## Crystals of space group P3m1 that contain nitrogen compared by density, Fermi velocity and lattice parameter a

We calculate the density, Fermi velocity and lattice parameter a of 6 crystals of space group P3m1 that contain nitrogen. We use LDA and run the calculations in Quantum ESPRESSO 7.5. The table below shows the results. The column of mean atomic mass needs no calculation. The formula determines it.

```
crystal  density (g/cm³)  mean Fermi velocity (×10⁵ m/s)  mean atomic mass (u)   a (Å)
ZrNbN2               6.5                             2.7                 53.04  3.2808
B2SbN                5.7                             4.2                 39.35  3.1523
HfMoN               12.1                             6.0                 96.15  3.1072
TaNbN               12.2                             6.5                 95.95  3.0813
HfMoCN              11.6                             3.7                 75.11  2.9497
TiWCN               10.9                             2.4                 64.43  2.8690
```

Crystals with a higher density mostly have a higher mean atomic mass as well. An exception is TaNbN against HfMoN: TaNbN has the higher density of the two (12.2 g/cm³ against 12.1 g/cm³), yet its mean atomic mass of 95.95 u is lower than that of HfMoN (96.15 u). Mean atomic mass divided by volume per atom gives the density. We take the mass in u and the volume in Å³. Multiplying by 1.6605 then yields g/cm³.